Density, volume per atom and formation energy for a set of crystals of four elements

Below you will find 9 crystals of four elements, together with their density, volume per atom and formation energy. These numbers were calculated using VASP and r2SCAN.

| crystal | structure | density (g/cm³) | volume per atom (Å³) | formation energy (eV/atom) |
|---|---|---|---|---|
| Ti4VCN4 | Immm | 5.5 | 9.45 | −1.665 |
| ZrWMo2N4 | P2/m | 10.3 | 10.55 | −0.737 |
| ZnAg2GeH8 | P3m1 | 3.5 | 14.31 | 0.419 |
| Hf2NiPt5Si8 | Pm | 10.6 | 15.79 | −0.512 |
| Na2Mg3P2S | P4/mmm | 2.3 | 18.88 | −0.699 |
| RhIrSb2Se2 | P2_1 | 9.6 | 20.12 | −0.602 |
| Rb2Pt3Se2S2 | Cmmm | 6.8 | 26.63 | −0.826 |
| AlInBiP | P3m1 | 5.5 | 28.72 | −0.195 |
| Ga2In2Sb3As | Pm | 5.5 | 30.37 | −0.259 |

Of the crystals in the table, Hf2NiPt5Si8 has the highest density, at 10.6 g/cm³, and Na2Mg3P2S has the lowest, at 2.3 g/cm³. Knowing the formation energy of a crystal in this table tells us little about its density.